### A comparison of band gap and formation energy in crystals that contain calcium

The table below lists the band gap and formation energy of 18 crystals that contain calcium, calculated with PBEsol in Quantum ESPRESSO. Unlike the other columns, the mean atomic mass is not a result of the calculations but is obtained from the formula of each crystal.

| crystal | structure | band gap (eV) | mean atomic mass (u) | formation energy (eV/atom) |
|---|---|---|---|---|
| Ca2Cd2SO3 | P4/mmm | 0.000 | 48.13 | −1.717 |
| Ca2TiMoO6 | P4/mmm | 0.000 | 32.00 | −2.820 |
| CaCu4Sb12 | Im-3 | 0.000 | 103.26 | −0.052 |
| CaMn4O8 | R-3m | 0.000 | 29.83 | −1.998 |
| Ca2NbSbTe6 | P-3m1 | 0.000 | 106.04 | −0.415 |
| CaLiY6 | P-6m2 | 0.000 | 72.56 | 0.169 |
| NaCaO2 | P4/mmm | 0.000 | 23.77 | −1.825 |
| CaOs4Sb12 | Im-3 | 0.000 | 133.07 | −0.111 |
| BaCaZr2O6 | Amm2 | 3.367 | 45.59 | −3.326 |
| CaCu2Sb2 | P-3m1 | 0.000 | 82.14 | −0.297 |
| CaY2Se4 | P2/m | 0.990 | 76.25 | −1.931 |
| SrCaNb2O6 | I-42m | 0.000 | 40.95 | −2.914 |
| Ca2Bi | I4/mmm | 0.000 | 96.38 | −0.808 |
| SrCaF4 | Imma | 6.830 | 33.95 | −3.953 |
| SrCaZr2O6 | Fm-3m | 3.307 | 40.61 | −3.259 |
| CaLi2Nb2O7 | Cmcm | 2.021 | 29.31 | −2.765 |
| SrCaTiSnO6 | Pmmm | 2.936 | 39.03 | −2.724 |
| Ca2TaO4 | Cmce | 0.000 | 46.44 | −2.893 |

On the whole, a larger band gap is accompanied by a lower formation energy. One departure from the trend concerns CaY2Se4 and SrCaNb2O6. With 0.990 eV against 0.000 eV, CaY2Se4 has the larger band gap, but its formation energy (−1.931 eV/atom) is higher than that of SrCaNb2O6 (−2.914 eV/atom).